The table lists 12 crystals that contain gallium. For each, it gives the volume per atom and band gap. All values were calculated with PBE+D3 in SIESTA 5.4.2.

```
crystal     structure  volume per atom (Å³)  band gap (eV)
CsGaS2           C2/c                32.116          3.135
GaInP2          P-4m2                23.515          0.899
GaInN2          P-4m2                13.846          0.289
Al2Ga2As3P       Amm2                22.931          1.038
CsRbGa2S4          C2                30.804          3.037
RbGaS2           C2/c                29.455          2.987
GaInAs2         P-4m2                26.494          0.000
ZnGa2Te4         Ama2                30.379          0.304
GaInSb2         P-4m2                32.893          0.000
GaIn2As3           Cm                27.268          0.000
Ga2SbAs         P-4m2                26.820          0.000
LaGaO3           R-3c                12.092          3.335
```

There is no clear trend between the volume per atom and the band gap. High and low values are mixed. CsRbGa2S4 and ZnGa2Te4 have nearly the same volume per atom: 30.804 Å³ and 30.379 Å³. Their band gap differs clearly: 3.037 eV and 0.304 eV. One element moves down its group in GaInN2 13.846 Å³, GaInP2 23.515 Å³, GaInAs2 26.494 Å³, GaInSb2 32.893 Å³. Each step raises the volume per atom.